The net spin moments per atom of crystals of space group P6_3/mmc

The table collects calculated net spin moments per atom for 8 crystals of space group P6_3/mmc. The method was PBEsol, and the program Quantum ESPRESSO 7.5. The calculations use structures that had previously been relaxed with PBE. Unlike the other columns, the mean atomic mass was not calculated but taken from the formula.

| crystal | net moment per atom (μB) | mean atomic mass (u) |
|---|---|---|
| Fe2Re | 0.7 | 99.3 |
| CsCoCl3 | 0.6 | 59.6 |
| CsCuCl3 | 0.2 | 60.6 |
| TiCd2 | 0.5 | 90.9 |
| Co3Ir | 1.3 | 92.3 |
| Ni2Pd | 0.6 | 74.6 |
| TiZn2 | 0.0 | 59.5 |
| MgVAs2 | 0.2 | 56.3 |

Looking down the column for net spin moment per atom, we find the largest value for Co3Ir (1.3 μB) and the smallest for TiZn2 (0.0 μB). On the whole, the net spin moment per atom is larger where the mean atomic mass is higher, though the tendency is not without exceptions. Compare TiCd2 with CsCoCl3. The mean atomic mass of TiCd2 is 90.9 u, that of CsCoCl3 59.6 u, and yet the net spin moment per atom of TiCd2 (0.5 μB) is smaller than that of CsCoCl3 (0.6 μB). Although CsCoCl3 and TiZn2 are almost alike in mean atomic mass (59.6 u against 59.5 u), they are clearly apart in net spin moment per atom, with 0.6 μB and 0.0 μB.